Calculated mean nearest-neighbour distance and density of states near the Fermi level of films with (110) faces

The table lists the mean nearest-neighbour distance and density of states near the Fermi level of 18 films with (110) faces. All values were calculated with r2SCAN in the unnamed code.

```
crystal,crystal structure,film,mean nearest-neighbour distance (Å),DOS within 0.2 eV of the Fermi level (states/eV per atom)
RuOsB4(110),Pmm2,7.3 Å,1.891,0.28
Ti2N(110),rutile,10.4 Å,2.042,0.72
NbSbO2(110),–,"8 Å, Sb at the surface",2.057,0.31
ZrHfN2(110),P4/mmm,11.3 Å,2.236,0.30
Pd2Ir7Ru5Si14(110),–,"15 Å, Pd at the surface",2.448,0.21
AlCoAg(110),I4mm,8.2 Å,2.449,0.65
Al2NiCu(110),P4/mmm,8.2 Å,2.460,0.39
IrRuSiGe(110),P4mm,6.2 Å,2.461,0.56
TiFe(110),–,"8 Å, Fe at the surface",2.468,0.78
TiSiGe(110),Fdd2,4.2 Å,2.484,0.64
AlRh(110),CsCl type,4.2 Å,2.533,0.54
MgNi2Sn(110),Heusler,8.6 Å,2.568,0.53
ScHfCu2(110),P4/mmm,6.8 Å,2.690,1.08
Ta10NiRuW8(110),–,"9 Å, Ni at the surface",2.691,0.77
Hf4CuAuPt2(110),–,"9 Å, Au at the surface",2.755,0.69
Sc5NiAg4(110),P4/mmm,9.3 Å,2.756,0.92
Ti2AlGa(110),Pmmm,9.3 Å,2.766,0.96
In3W2(110),–,"13 Å, W at the surface",2.860,1.00
```

In most cases, a larger mean nearest-neighbour distance goes with a higher density of states near the Fermi level. MgNi2Sn(110) and Ti2N(110) go against this trend. The mean nearest-neighbour distance of MgNi2Sn(110) is larger (2.568 Å against 2.042 Å). Yet its density of states near the Fermi level is lower: 0.53 states/eV per atom against 0.72 states/eV per atom.